Calculated degree of spin polarisation near the Fermi level and density of crystals of two elements

Each row of the table is one of 10 crystals of two elements, with its degree of spin polarisation near the Fermi level and density as obtained from optB88-vdW calculations in VASP.

| crystal | structure | degree of spin polarisation (%) | density (g/cm³) |
|---|---|---|---|
| FeNi3 | Cu3Au type | 62 | 8.730 |
| Fe3As | Pm-3n | 37 | 8.211 |
| FeIr3 | Cu3Au type | 30 | 18.646 |
| Ni2H | R-3m | 53 | 8.285 |
| FeNi | WC type | 52 | 8.508 |
| TiCu3 | Cu3Au type | 33 | 7.348 |
| TiAg | I4_1/amd | 41 | 7.491 |
| FeGe | P2_13 | 70 | 8.273 |
| ZnNi3 | Cu3Au type | 41 | 8.786 |
| FeCo | Cmmm | 65 | 8.442 |

Knowing the density of a crystal in this set says little about its degree of spin polarisation near the Fermi level. Compare FeNi3 and ZnNi3: the density is nearly equal (8.730 g/cm³ and 8.786 g/cm³), yet the degree of spin polarisation near the Fermi level differs clearly (62 % and 41 %).